Crystals of space group I-4m2: volume per atom and density

For this exercise we computed the volume per atom and density of 12 crystals of space group I-4m2 with MS2, using GPAW 26.7.0, and collected the results in the following table.

| crystal | volume per atom (Å³) | density (g/cm³) |
|---|---|---|
| Ga3SbAs2 | 24.77 | 5.371 |
| Al3SbAs2 | 24.95 | 3.911 |
| Al3As2P | 22.10 | 3.277 |
| GaB2P3 | 14.30 | 3.567 |
| AlGa2P3 | 20.65 | 3.476 |
| Cd2PbSe3 | 31.80 | 5.821 |
| ZnCd2Se3 | 26.39 | 5.527 |
| AlIn2P3 | 23.75 | 4.074 |
| ZrHfSe4 | 26.35 | 6.150 |
| Al2GaP3 | 20.58 | 2.913 |
| In3SbAs2 | 30.23 | 5.640 |
| In2AgAsSe2 | 27.95 | 5.648 |

On the whole, the density rises along with the volume per atom: where the volume per atom is larger, the density is usually higher too. Not every pair follows the trend. Compare In3SbAs2 and ZrHfSe4: the volume per atom is 30.23 Å³ for In3SbAs2 and 26.35 Å³ for ZrHfSe4, while the density is 5.640 g/cm³ and 6.150 g/cm³, so here the density is lower for the crystal whose volume per atom is larger. Density is the mean atomic mass divided by the volume per atom. With the mass in u and the volume in Å³, multiplying the quotient by 1.6605 gives the density in g/cm³. Averaged over the 5 crystals that contain phosphorus, the density comes to 3.461 g/cm³, compared with 5.438 g/cm³ for the rest of the table.